Table of crystals with the hcp structure with their computed lattice parameter c, mean nearest-neighbour distance and density of states near the Fermi level

The table below lists 9 crystals with the hcp structure with their lattice parameter c, mean nearest-neighbour distance and density of states near the Fermi level. All of these values come from r2SCAN+rVV10 calculations run in VASP 6.6.1.

| crystal | c (Å) | mean nearest-neighbour distance (Å) | DOS within 0.2 eV of the Fermi level (states/eV per atom) |
|---|---|---|---|
| Zn | 4.8005 | 2.6140 | 0.17 |
| Rh | 4.3429 | 2.6724 | 1.61 |
| Au | 4.8503 | 2.8776 | 0.28 |
| Ag | 4.7278 | 2.8877 | 0.27 |
| Li | 5.1471 | 3.0696 | 0.46 |
| Mg | 5.1342 | 3.1526 | 0.33 |
| Zr | 5.1385 | 3.1769 | 0.88 |
| Lu | 5.4164 | 3.3785 | 1.61 |
| Y | 5.6711 | 3.5398 | 1.83 |

The density of states near the Fermi level spans from 0.17 states/eV per atom for Zn up to 1.83 states/eV per atom for Y. If you sort by density of states near the Fermi level, the mean nearest-neighbour distance tends to climb along with it. It is a tendency, not a strict rule. One pair that breaks the pattern is Rh and Mg. The density of states near the Fermi level of Rh is 1.61 states/eV per atom and that of Mg is 0.33 states/eV per atom, yet the mean nearest-neighbour distance of Rh, 2.6724 Å, is smaller than the 3.1526 Å of Mg.